### Crystals that contain iron and their maximum atomic spin moments

This table covers 18 crystals that contain iron. It gives their maximum atomic spin moments, calculated with PW91. The program was VASP. The atomic positions and cells were relaxed with PBE before this step. Mean atomic mass comes from the chemical formula alone, not from the calculations.

| crystal | mean atomic mass (u) | max. spin moment of an atom (μB) |
|---|---|---|
| FeNiO2 (Fd-3m) | 36.6 | 3.32 |
| Fe5Si3 (P6_3/mcm) | 45.4 | 1.72 |
| Fe4C (Pm-3m) | 47.1 | 3.01 |
| Fe4N (Pm-3m) | 47.5 | 2.92 |
| MgZnFeNi (Pmm2) | 51.1 | 2.53 |
| LaFeSO2 (P4/mmm) | 51.8 | 2.52 |
| FeHSe2 (Pnnm) | 53.7 | 0.75 |
| ZrFe3Mo3Si6 (Cmm2) | 55.0 | 1.89 |
| ZrFeP (P-62m) | 59.3 | 1.14 |
| MnFeCo9Pt (P3m1) | 69.7 | 2.86 |
| InFe2Co4Sb (R-3m) | 73.0 | 2.85 |
| Fe3Cu3Sn2 (P-6m2) | 74.4 | 2.34 |
| Fe3Co2Pt (Cmmm) | 80.1 | 2.78 |
| Fe3NiPt (P2/m) | 84.3 | 2.68 |
| Zr4Fe3Mo5 (C2/m) | 84.3 | 1.39 |
| Fe2BiP (P-6m2) | 87.9 | 1.08 |
| Fe3Pt2 (C2/m) | 111.5 | 2.82 |
| FeAu7 (Im-3m) | 179.3 | 2.94 |

No consistent relation between the maximum atomic spin moment and the mean atomic mass appears in this set.